# Band gap and formation energy of crystals that contain potassium

The table below lists the band gap and formation energy of 16 crystals that contain potassium, calculated with PBE in ABINIT. Unlike the other columns, the mean atomic mass is simply worked out from the formula.

| crystal | band gap (eV) | formation energy (eV/atom) | mean atomic mass (u) |
|---|---|---|---|
| KF (rock salt) | 5.993 | −2.71 | 29 |
| KZnF3 (cubic perovskite) | 3.872 | −2.59 | 32 |
| KCl (zinc blende) | 4.729 | −1.91 | 37 |
| KCuO (P4/mmm) | 0.400 | −0.86 | 40 |
| K5ICl4 (P4/mmm) | 3.797 | −1.78 | 46 |
| K2ReCl6 (Fm-3m) | 1.156 | −1.34 | 53 |
| K2PtCl6 (Fm-3m) | 1.780 | −1.27 | 54 |
| KAgMo2C2 (P-6m2) | 0.000 | 0.49 | 60 |
| K2ReBr3Cl3 (R3m) | 1.097 | −1.21 | 68 |
| K2SnBr6 (Fm-3m) | 1.160 | −1.27 | 75 |
| K3I2Br (P-3m1) | 3.792 | −1.68 | 75 |
| RbKSeBr6 (P4/nmm) | 1.702 | −1.01 | 76 |
| K5AuSb2 (R-3m) | 0.844 | −0.48 | 79 |
| K2WBr6 (Fm-3m) | 0.000 | −1.09 | 82 |
| K2ReBr6 (Fm-3m) | 1.052 | −1.09 | 83 |
| K2ReI6 (Fm-3m) | 0.875 | −0.77 | 114 |

Down one group (K2ReCl6 1.156 eV, K2ReBr6 1.052 eV, K2ReI6 0.875 eV), the band gap decreases without exception. In most cases, the crystal with the larger band gap has the lower formation energy. Against the tendency, the formation energy of K2ReI6 is higher than that of K2WBr6 (−0.77 eV/atom against −1.09 eV/atom), even though K2ReI6 has the larger band gap (0.875 eV against 0.000 eV).